For 16 crystals that contain manganese I calculated net spin moment per atom and density of states near the Fermi level with r2SCAN. The runs were done in the unnamed code, and the results are in the table. Structures were not relaxed at this level but taken from a PBE relaxation. Unlike the other columns, mean atomic mass follows from the formula and was not calculated.

| crystal | net moment per atom (μB) | mean atomic mass (u) | DOS within 0.2 eV of the Fermi level (states/eV per atom) |
|---|---|---|---|
| LaMnBiAs (I4/mmm) | 0.000 | 119.4 | 1.03 |
| Ba2MnHgS4 (P4/mmm) | 0.547 | 82.3 | 0.21 |
| MnAl2Ag (P4/mmm) | 0.670 | 54.2 | 0.36 |
| MnGaInO4 (R3m) | 0.709 | 43.4 | 0.06 |
| BaMnCoGe2 (Fdd2) | 0.834 | 79.3 | 0.63 |
| Ta3Mn3Sb2 (Pmm2) | 0.953 | 118.9 | 0.88 |
| MnPt3 (Cu3Au type) | 1.164 | 160.0 | 0.73 |
| Mn2AlAs (P2_1) | 1.190 | 52.9 | 0.51 |
| MnCrAlSb (P2_1) | 1.258 | 63.9 | 0.55 |
| Mn2GaTlCo4 (R-3m) | 1.376 | 77.5 | 0.90 |
| MnAs (NiAs type) | 1.708 | 64.9 | 0.45 |
| MnCo2Pd (P4mm) | 1.952 | 69.8 | 0.59 |
| Mn2Fe4HgGe (R-3m) | 1.983 | 75.8 | 1.01 |
| Mn3Co2Ni (P4/mmm) | 2.178 | 56.9 | 0.59 |
| MnFe2Pt (Pmm2) | 2.499 | 90.4 | 0.63 |
| MnFe6 (C2/m) | 2.748 | 55.7 | 0.72 |

In this set, net spin moment per atom does not follow density of states near the Fermi level in any clear way. The net spin moment per atom of MnFe6 is the largest in the set (2.748 μB), and that of LaMnBiAs is the smallest (0.000 μB).